This table contains the minimum direct gap and density of 14 crystals of space group P3m1. All values were obtained from calculations with PBEsol in CP2K.

| crystal | minimum direct gap (eV) | density (g/cm³) |
|---|---|---|
| AlAgO2 | 1.846 | 6.462 |
| HfSi2C3 | 0.565 | 6.212 |
| AlAgSe2 | 0.883 | 5.727 |
| CaZn2O3 | 1.080 | 4.432 |
| SrZn2AsP | 0.427 | 5.106 |
| Cd4Se3S | 0.482 | 5.330 |
| AlBPN | 1.242 | 2.978 |
| AlAgS2 | 1.815 | 4.585 |
| SrSnCO | 0.790 | 5.076 |
| Si4SnC5 | 2.277 | 4.176 |
| La5ScO9 | 3.284 | 6.346 |
| MgZn3O4 | 0.919 | 4.907 |
| CdPbS2 | 1.702 | 5.317 |
| CaGeBH | 1.845 | 3.852 |

There is no evident relation in this table between the density of a crystal and its minimum direct gap. Although the density of AlAgO2 (6.462 g/cm³) is close to that of La5ScO9 (6.346 g/cm³), the two differ markedly in minimum direct gap, with 1.846 eV and 3.284 eV. The 3 crystals that contain zinc have a mean minimum direct gap of 0.809 eV, against 1.521 eV for the remaining crystals. As one element is replaced by its heavier group neighbours (AlAgO2 1.846 eV, AlAgS2 1.815 eV, AlAgSe2 0.883 eV), the minimum direct gap declines steadily.